Calculated mean nearest-neighbour distance and density for crystals that contain gallium

Here we look at 9 crystals that contain gallium. Their mean nearest-neighbour distance and density were calculated with PET-OMat-S, using UPET, and are given in the table. The mean atomic mass column is simply worked out from each formula.

```
crystal     structure  mean nearest-neighbour distance (Å)  density (g/cm³)  mean atomic mass (u)
AlGaNiRu         P4mm                                2.557            8.174                    64
GdGa2Cu          Cmmm                                2.606            7.838                    90
GaB3Sb4          Pmm2                                2.345            5.857                    74
Ga2InAs3         Imm2                                2.519            5.167                    80
Mn2GaAgSe4      I-42m                                2.506            4.891                    75
AlGaAsN          Pmm2                                2.118            4.651                    46
K2GaAgF6        Fm-3m                                2.207            3.759                    37
Al3GaIn2P6      P-4m2                                2.421            3.472                    47
GaAlP2          I-42d                                2.383            3.154                    40
```

When we compare the mean atomic mass with the mean nearest-neighbour distance, we see that a higher mean atomic mass usually comes with a larger mean nearest-neighbour distance. One case that goes against this is GaB3Sb4 compared with Al3GaIn2P6. With a mean atomic mass of 74 u against 47 u, GaB3Sb4 has the higher mean atomic mass, but its mean nearest-neighbour distance of 2.345 Å is smaller than the 2.421 Å of Al3GaIn2P6.

Calculations like these do not tell us whether all of these crystals can actually be made, and some of them exist only on paper.